### Calculated mean nearest-neighbour distance and density of crystals that contain silicon

Below are 14 crystals that contain silicon. Their mean nearest-neighbour distance and density were calculated with SevenNet-0. The program was SevenNet. The mean atomic mass comes from the formula alone. No calculation was needed for it.

```
crystal     structure  mean nearest-neighbour distance (Å)  density (g/cm³)  mean atomic mass (u)
SiO2           P3_121                               1.6256              2.5                  20.0
Ca3SiO           Imma                               2.5157              2.6                  32.9
TiSi5N8            Pm                               1.7531              3.2                  21.5
HfSi2O6          C222                               1.6645              3.5                  36.7
Si5Ge4C           R3m                               2.2629              3.8                  44.3
SiGe             P3m1                               2.4074              3.8                  50.4
BaSi2          P6/mmm                               2.7830              4.2                  64.5
ZrSi3O8          Immm                               1.8228              4.5                  25.3
Zr3TiSi4           Pm                               2.5776              5.3                  54.2
Co2PtRuSi8        R3m                               2.3288              6.2                  53.2
CoPtRu2Si8       R-3m                               2.3594              6.4                  56.7
Co3RuSiGe          Pm                               2.3649              8.7                  63.1
PdPtSi2        Pmn2_1                               2.4455              9.7                  89.4
Pt4Si3Ge           Pm                               2.4304             12.2                 117.2
```

The mean nearest-neighbour distance ranges from 1.6256 Å for SiO2 to 2.7830 Å for BaSi2. As a rule, a higher mean atomic mass goes with a larger mean nearest-neighbour distance in this table.

The tendency does not hold for CoPtRu2Si8 and Ca3SiO. The mean atomic mass of CoPtRu2Si8 is 56.7 u, that of Ca3SiO is 32.9 u. The mean nearest-neighbour distance of CoPtRu2Si8 is 2.3594 Å, that of Ca3SiO is 2.5157 Å, so it is smaller for CoPtRu2Si8. Pt4Si3Ge and Zr3TiSi4 also depart from the tendency: Pt4Si3Ge has the higher mean atomic mass (117.2 u against 54.2 u), yet its mean nearest-neighbour distance is smaller (2.4304 Å against 2.5776 Å).